Table of density of states near the Fermi level, change in volume per atom and distance to the site's neighbours for iron-doped crystals that contain oxygen

The table below gives the density of states near the Fermi level, change in volume per atom and distance to the site's neighbours of 7 iron-doped crystals that contain oxygen, as calculated with r2SCAN in the unnamed plane-wave code.

| crystal | crystal structure | defect | DOS within 0.4 eV of the Fermi level (states/eV per atom) | change in volume (%) | mean distance to neighbours (Å) |
|---|---|---|---|---|---|
| VO2 | Pnma | Fe-doped, cell of 24 atoms | 0.462 | 0.984 | 1.98 |
| IrO2 | P4_2/mnm | Fe-doped, cell of 24 atoms | 0.446 | −0.270 | 1.99 |
| BaRuO3 | P6_3/mmc | Fe-doped, cell of 30 atoms | 0.314 | 0.698 | 2.03 |
| Al2CuO4 | spinel | Fe-doped, cell of 28 atoms | 0.275 | 0.690 | 1.90 |
| Sr2VO4 | I4/mmm | Fe-doped, cell of 35 atoms | 0.192 | 0.752 | 2.00 |
| MnNi3O4 | P2/m | Fe-doped, cell of 32 atoms | 0.132 | −0.412 | 2.12 |
| BaRu2O6 | P-31m | Fe-doped, cell of 27 atoms | 0.086 | −0.872 | 1.85 |

The change in volume per atom ranges from −0.872 % for Fe-doped BaRu2O6 to 0.984 % for Fe-doped VO2. A tendency can be seen for the change in volume per atom to be larger where the density of states near the Fermi level is higher. This does not hold for Fe-doped IrO2 and Fe-doped Sr2VO4. The density of states near the Fermi level of Fe-doped IrO2 is higher (0.446 states/eV per atom against 0.192 states/eV per atom), but its change in volume per atom is smaller, at −0.270 % against 0.752 %.